For 12 crystals that contain tellurium, the minimum direct gaps given below were calculated with PBEsol+D3(BJ), using GPAW. The structures used here had been relaxed previously with a separate method, PBE. The mean atomic mass given in the table derives from the formula alone.

| crystal | structure | mean atomic mass (u) | minimum direct gap (eV) |
|---|---|---|---|
| Na4TeO5 | P-1 | 30 | 2.0 |
| RbSrLaTeO6 | F-43m | 54 | 3.0 |
| Mg2Zn2TeSe3 | Cm | 68 | 1.3 |
| Zn4TeSe2S | Pm | 72 | 0.5 |
| Mg2Cd3Te4S | Cm | 93 | 1.0 |
| Mg3Cd3Te5Se | P3m1 | 94 | 1.0 |
| Cd3TeSeS | Imm2 | 96 | 0.4 |
| ZnTe | P6_3mc | 96 | 1.0 |
| Mg2Hg2TeSe3 | Cm | 102 | 0.3 |
| ZnCdTe2 | R3m | 108 | 0.5 |
| Te5Se | P2 | 119 | 0.2 |
| Cd3Pb3Te4Se2 | P3m1 | 136 | 0.5 |

Of the crystals listed, RbSrLaTeO6 has the largest minimum direct gap (3.0 eV) and Te5Se the smallest (0.2 eV). In general, the minimum direct gap is smaller where the mean atomic mass is higher. ZnTe and Zn4TeSe2S are one exception. ZnTe has the higher mean atomic mass of the two, 96 u compared with 72 u, while its minimum direct gap, 1.0 eV, is larger than that of Zn4TeSe2S, 0.5 eV. The 7 crystals that contain selenium have a mean minimum direct gap of 0.6 eV, the others a mean of 1.5 eV.